The table lists the density, band gap and volume per atom of 9 crystals of space group Amm2, calculated with vdW-DF in SIESTA 5.4.2. The mean atomic mass is derived from the composition and does not depend on the calculations.

```
crystal     mean atomic mass (u)  density (g/cm³)  band gap (eV)  volume per atom (Å³)
Na2Au2TeSe                107.75             6.57          0.000                27.220
Hf2SnPbO6                  77.89             8.61          2.499                15.023
ScNbPb2O6                  64.83             7.24          2.829                14.858
SrHf2SnO6                  65.93             7.38          3.458                14.826
CaHf2SnO6                  61.18             6.91          3.365                14.700
TaWO5                      63.54             7.49          0.000                14.089
RuWO5                      52.13             6.38          0.000                13.570
Zr2HfTiO8                  44.73             6.39          2.638                11.618
AlBN2                      16.45             2.37          2.974                11.529
```

Hf2SnPbO6 shows the highest density in the table, 8.61 g/cm³, while AlBN2 shows the lowest, 2.37 g/cm³. In general, the mean atomic mass is higher where the density is higher. The tendency fails for TaWO5 and Na2Au2TeSe. Although TaWO5 has the higher density, 7.49 g/cm³ against 6.57 g/cm³, its mean atomic mass of 63.54 u is lower than the 107.75 u of Na2Au2TeSe. Density is mean atomic mass over volume per atom, so the larger volume per atom of Na2Au2TeSe (27.220 Å³, against 14.089 Å³ for TaWO5) makes it the less dense crystal even though its atoms are heavier. The mean density is 7.63 g/cm³ for the 3 crystals that contain tin and 6.07 g/cm³ for all others.